**Elastic constant C44, volume per atom and formation energy for a set of crystals of space group I4/mmm**

For 8 crystals of space group I4/mmm, the table shows the elastic constant C44, volume per atom and formation energy. These were obtained from MACE-MPA-0 calculations in MACE.

| crystal | C44 (GPa) | volume per atom (Å³) | formation energy (eV/atom) |
|---|---|---|---|
| Li2Ta2CdO7 | 57 | 12.19 | -2.51 |
| Ba3Ga2O6 | 42 | 16.08 | -2.42 |
| NaAgSe | 1 | 32.44 | -0.60 |
| SrMnSn2 | 18 | 28.62 | -0.19 |
| ZrTiGe | 59 | 18.47 | -0.49 |
| Sn3Te2S | 11 | 30.21 | -0.31 |
| Sr3Ga2O6 | 55 | 14.11 | -2.55 |
| TaNb2W2 | 39 | 17.32 | -0.08 |

Crystals with a larger volume per atom mostly have a lower elastic constant C44. There are exceptions. The tendency fails for ZrTiGe and Ba3Ga2O6. Of the two, ZrTiGe has the larger volume per atom, with 18.47 Å³ against 16.08 Å³. But the elastic constant C44 of ZrTiGe is higher: 59 GPa against 42 GPa.